Linear thermal expansion coefficient at 300 K, density and transverse speed of sound of crystals of the Cu3Au type

For 8 crystals of the Cu3Au type, the table gives linear thermal expansion coefficient at 300 K, density and transverse speed of sound as calculated with PBEsol in VASP.

```
crystal  linear thermal expansion at 300 K (×10⁻⁶/K)  density (g/cm³)  transverse speed of sound (km/s)
Rh3Ir                                              7            15.26                             3.550
Cu3Ir                                             11            13.12                             2.246
CuPd3                                             11            11.51                             2.308
ScPd3                                             11             9.86                             2.688
AgPd3                                             11            11.83                             2.204
MgPd3                                             12             9.58                             2.240
LaPd3                                             13            10.64                             2.261
HfZn3                                             13             9.91                             2.225
```

Rh3Ir shows the highest density here (15.26 g/cm³), MgPd3 the lowest (9.58 g/cm³). A tendency is clear: where the density is higher, the linear thermal expansion coefficient at 300 K is mostly smaller. Against the trend, the linear thermal expansion coefficient at 300 K of LaPd3 (13 ×10⁻⁶/K) is larger than that of ScPd3 (11 ×10⁻⁶/K), even though the density of LaPd3 is higher, 10.64 g/cm³ against 9.86 g/cm³. On average, the density is 10.68 g/cm³ for the 5 crystals that contain palladium and 12.76 g/cm³ for the others.